# Lattice parameter a and density for crystals with the zinc-blende structure that contain sulfur

The following values are calculated, not measured: lattice parameter a and density for 6 crystals with the zinc-blende structure that contain sulfur, obtained with LDA in SIESTA. The mean atomic mass follows from the formula alone and was not calculated.

\begin{tabular}{lrrr}
\hline
crystal & a (Å) & density (g/cm³) & mean atomic mass (u) \\
\hline
HgS & 5.836 & 7.8 & 116.3 \\
CdS & 5.775 & 5.0 & 72.2 \\
SnS & 6.383 & 3.9 & 75.4 \\
MgS & 5.637 & 2.1 & 28.2 \\
PbS & 6.506 & 5.8 & 119.6 \\
NiS & 4.930 & 5.0 & 45.4 \\
\hline
\end{tabular}

The highest density in the table belongs to HgS (7.8 g/cm³), and the lowest to MgS (2.1 g/cm³). On the whole, the mean atomic mass follows the density: where the density is higher, the mean atomic mass is usually higher too. An exception is NiS: its density (5.0 g/cm³) is higher than that of SnS (3.9 g/cm³), yet its mean atomic mass (45.4 u) is lower than that of SnS (75.4 u). The density of SnS is lower than that of NiS despite its heavier atoms, because those atoms take up more room: a volume per atom of 32.51 Å³ against 14.98 Å³. Density is the mean atomic mass divided by the volume per atom, and here the difference in volume outweighs the difference in mass.